**Density, maximum atomic spin moment and mean nearest-neighbour distance of crystals of space group R-3m that contain iron**

Here we have 7 crystals of space group R-3m that contain iron, and for each one the density, maximum atomic spin moment and mean nearest-neighbour distance were calculated with PBEsol, using the unnamed code.

```json
[
  {"crystal": "FeCo2Pt4", "density (g/cm³)": 16.73, "max. spin moment of an atom (μB)": 2.88, "mean nearest-neighbour distance (Å)": 2.608},
  {"crystal": "FeCo2Pd4", "density (g/cm³)": 10.78, "max. spin moment of an atom (μB)": 2.90, "mean nearest-neighbour distance (Å)": 2.594},
  {"crystal": "ThFe3", "density (g/cm³)": 11.02, "max. spin moment of an atom (μB)": 2.21, "mean nearest-neighbour distance (Å)": 2.582},
  {"crystal": "FeNi2Pt2", "density (g/cm³)": 14.65, "max. spin moment of an atom (μB)": 2.71, "mean nearest-neighbour distance (Å)": 2.517},
  {"crystal": "FeCo2Ni4", "density (g/cm³)": 9.23, "max. spin moment of an atom (μB)": 2.41, "mean nearest-neighbour distance (Å)": 2.445},
  {"crystal": "LiFe6Ge4", "density (g/cm³)": 7.81, "max. spin moment of an atom (μB)": 1.59, "mean nearest-neighbour distance (Å)": 2.416},
  {"crystal": "Fe6CoPt", "density (g/cm³)": 10.36, "max. spin moment of an atom (μB)": 2.74, "mean nearest-neighbour distance (Å)": 2.414}
]
```

Looking across the table, a larger mean nearest-neighbour distance tends to come with a higher density. Compare FeCo2Pd4 with FeNi2Pt2. The mean nearest-neighbour distance is larger for FeCo2Pd4 (2.594 Å against 2.517 Å), but the density of FeCo2Pd4 is lower (10.78 g/cm³ against 14.65 g/cm³). In FeCo2Ni4 2.445 Å, FeCo2Pd4 2.594 Å, FeCo2Pt4 2.608 Å, one element steps down its group while the rest stay put, and each step raises the mean nearest-neighbour distance.